For 8 films that contain boron I calculated the density of states near the Fermi level and work function with PBEsol, using CP2K, and collected the results in the table below. The crystal structures were relaxed beforehand with r2SCAN, not with the method used for these values.

| crystal | crystal structure | film | DOS within 0.2 eV of the Fermi level (states/eV per atom) | work function (eV) |
|---|---|---|---|---|
| Pt4B(0001) | R-3m | 21.0 Å | 0.75 | 5.698 |
| WB3(10-10) | R-3m | 4.5 Å | 0.37 | 5.447 |
| RuB2(100) | Pmmn | 8.6 Å | 0.29 | 5.144 |
| TaNiB2(001) | Pnma | 12.2 Å | 0.49 | 5.050 |
| BaIr2B2(101) | I4/mmm | 7.4 Å | 0.49 | 4.305 |
| LuNi2B2C(100) | I4/mmm | 6.9 Å | 0.54 | 4.232 |
| YNi2B2C(100) | I4/mmm | 7.0 Å | 0.50 | 4.222 |
| Lu2AlGaB8(010) | Amm2 | 4.6 Å | 0.39 | 4.090 |

The work function ranges from 4.090 eV for Lu2AlGaB8(010) up to 5.698 eV for Pt4B(0001). If you compare the density of states near the Fermi level column with the work function column, there is no clear pattern between them in this set.